**Computed minimum direct gaps for a set of crystals that contain indium**

Listed below are the minimum direct gaps of 8 crystals that contain indium, as calculated using evGW0@PBEsol and the VASP code. Structural relaxation had been carried out beforehand using HSE06. The mean atomic mass listed in the table follows from the composition and requires no calculation.

| crystal | structure | minimum direct gap (eV) | mean atomic mass (u) |
|---|---|---|---|
| AlInAs2 | P3m1 | 1.10 | 73 |
| InAgO2 | P6_3/mmc | 2.38 | 64 |
| LaInAu2O4 | C2/m | 2.75 | 89 |
| In2CdSiO6 | R-3 | 2.85 | 47 |
| Na2InH4IO4 | P4/nmm | 5.66 | 30 |
| Na2InH4BrO4 | P4/nmm | 6.15 | 26 |
| Na2InH4O4F | P4/nmm | 6.60 | 21 |
| Na2InH4ClO4 | P4/nmm | 6.63 | 22 |

Among the crystals considered, Na2InH4ClO4 has the largest minimum direct gap (6.63 eV) and AlInAs2 the smallest (1.10 eV). The minimum direct gap tends to be smaller where the mean atomic mass is higher, although the trend is not strict. An exception is LaInAu2O4: its mean atomic mass (89 u) is higher than that of AlInAs2 (73 u), yet its minimum direct gap (2.75 eV) is larger than that of AlInAs2 (1.10 eV). For the 4 crystals that contain sodium, the mean minimum direct gap amounts to 6.26 eV. The remaining crystals average 2.27 eV. In the series Na2InH4ClO4 6.63 eV, Na2InH4BrO4 6.15 eV, Na2InH4IO4 5.66 eV, the minimum direct gap decreases consistently as one element moves down its group.